Crystals that contain sulfur: calculated maximum atomic spin moments

We calculated the maximum atomic spin moments of 14 crystals that contain sulfur with LAK, using VASP 6.6.1, and collect the results in the table below. The structures entering the calculations were taken from an earlier relaxation with PBE. The mean atomic mass listed in the table is not a calculated quantity but follows directly from the chemical formula.

```
crystal	structure	mean atomic mass (u)	max. spin moment of an atom (μB)
GdAgS2	R3m	82.3	6.738
TbS	rock salt	95.5	5.671
Mn4Te2SeS	R3m	73.2	4.514
MnS	Cmc2_1	43.5	4.295
NbMn2AlS6	R3	42.2	4.197
LaFeSO2	P4/mmm	51.8	3.803
LaFeS3	R3m	58.2	3.502
FeCu2SnS4	Fmm2	53.7	3.400
NaCrP2S7	C2	32.9	2.960
NaFeP2S7	C2	33.2	2.789
NaVP2S7	C2	32.8	1.852
NiS	rock salt	45.4	1.232
FeCo3S8	R-3	40.8	1.098
KTiSO	Pmm2	33.8	0.854
```

The maximum atomic spin moment and the mean atomic mass are positively correlated: where the maximum atomic spin moment is larger, the mean atomic mass is usually higher too. For MnS and LaFeS3 the trend is reversed: MnS has the larger maximum atomic spin moment of the two (4.295 μB against 3.502 μB), while its mean atomic mass is lower (43.5 u against 58.2 u). The same kind of exception also holds for NbMn2AlS6 and FeCu2SnS4, where the maximum atomic spin moment of NbMn2AlS6 (4.197 μB) is larger than that of FeCu2SnS4 (3.400 μB), although the mean atomic mass of NbMn2AlS6 (42.2 u) is lower than the 53.7 u of FeCu2SnS4. Of all entries, the maximum atomic spin moment is largest for GdAgS2, at 6.738 μB, and smallest for KTiSO, at 0.854 μB.